Using CP2K with optB88-vdW, we calculated the energy above the bulk, layer spacing, mean nearest-neighbour distance and band gap of 13 sheets that contain selenium. The table summarises these values.

\begin{tabular}{lrrrrr}
\hline
crystal & form & energy above the bulk (J/m²) & layer spacing (Å) & mean nearest-neighbour distance (Å) & band gap (eV) \\
\hline
W2SeS3 & 3 layers & 0.489 & 6.3470 & 2.4426 & 0.760 \\
PtSeS & 4 layers & 0.571 & 5.3755 & 2.4747 & 0.332 \\
HfPtSe2S2 & 2 layers & 0.463 & 5.9956 & 2.4962 & 0.269 \\
Ge2SeS & 3 layers & 0.527 & 5.5174 & 2.5185 & 1.247 \\
HfTaSe2S2 & 2 layers & 0.472 & 6.0677 & 2.5385 & 0.000 \\
PtSe2 & 3 layers & 0.452 & 5.3421 & 2.5480 & 0.184 \\
WSe2 & 5 layers & 0.414 & 6.6775 & 2.5618 & 1.112 \\
TiSe2 & 3 layers & 0.431 & 6.1592 & 2.5700 & 0.000 \\
HfSnSe2S2 & 2 layers & 0.386 & 6.0914 & 2.5835 & 0.000 \\
PtSnSe4 & 3 layers & 0.383 & 5.8255 & 2.5964 & 0.513 \\
HfWSe4 & 2 layers & 0.417 & 6.5645 & 2.6029 & 0.000 \\
TaPtTe2Se2 & 2 layers & 0.399 & 6.6032 & 2.6188 & 0.000 \\
BiSbTe2Se & 3 layers & 0.360 & 10.3007 & 3.0758 & 0.392 \\
\hline
\end{tabular}

Crystals with a larger mean nearest-neighbour distance mostly have a lower energy above the bulk, although this is a tendency rather than a strict rule. Not every pair follows this. Although HfWSe4 has a larger mean nearest-neighbour distance than HfSnSe2S2 (2.6029 Å against 2.5835 Å), its energy above the bulk is higher (0.417 J/m² against 0.386 J/m²). A similar case involves TaPtTe2Se2 and PtSnSe4. Comparing the two, TaPtTe2Se2 has the larger mean nearest-neighbour distance at 2.6188 Å, whereas PtSnSe4 has 2.5964 Å. Even so, the energy above the bulk of TaPtTe2Se2 is higher than that of PtSnSe4, 0.399 J/m² against 0.383 J/m². Among these crystals, BiSbTe2Se has the largest mean nearest-neighbour distance, at 3.0758 Å, and W2SeS3 the smallest mean nearest-neighbour distance, at 2.4426 Å.